The table lists the Grüneisen parameter, linear thermal expansion coefficient at 300 K, entropy at 298 K and longitudinal speed of sound of 9 crystals that contain magnesium, calculated with PBEsol in VASP.

```
crystal              Grüneisen parameter at 300 K  linear thermal expansion at 300 K (×10⁻⁶/K)  entropy at 298 K (J/(K·mol of atoms))  longitudinal speed of sound (km/s)
MgAg3 (Cu3Au type)                          2.226                                           18                                   39.3                                 4.0
Li4MgZn3As4 (P-43m)                         1.308                                           16                                   29.1                                 5.1
Li2MgZnAs2 (P-4m2)                          1.269                                           16                                   28.4                                 5.3
Mg4SiGe (P4/mmm)                            1.361                                           15                                   27.6                                 6.6
Li5Mg3 (Cmmm)                               1.142                                           32                                   27.3                                 5.7
MgCdGe2O6 (R3)                              1.312                                            8                                   17.1                                 6.7
Mg4H5F3 (Imm2)                              0.657                                            8                                   13.9                                 7.4
Mg2HfB6 (R-3m)                              1.322                                            7                                   12.8                                 8.4
MgTiB4 (Pmmm)                               1.302                                            6                                   10.4                                11.3
```

Crystals with a higher entropy at 298 K mostly have a lower longitudinal speed of sound. One exception is Mg4SiGe compared with Li5Mg3: a higher entropy at 298 K (27.6 J/(K·mol of atoms) against 27.3 J/(K·mol of atoms)), but a higher longitudinal speed of sound (6.6 km/s against 5.7 km/s). The highest longitudinal speed of sound belongs to MgTiB4 at 11.3 km/s, the lowest longitudinal speed of sound to MgAg3 at 4.0 km/s. The 3 crystals that contain lithium have a mean longitudinal speed of sound of 5.4 km/s, the others one of 7.4 km/s.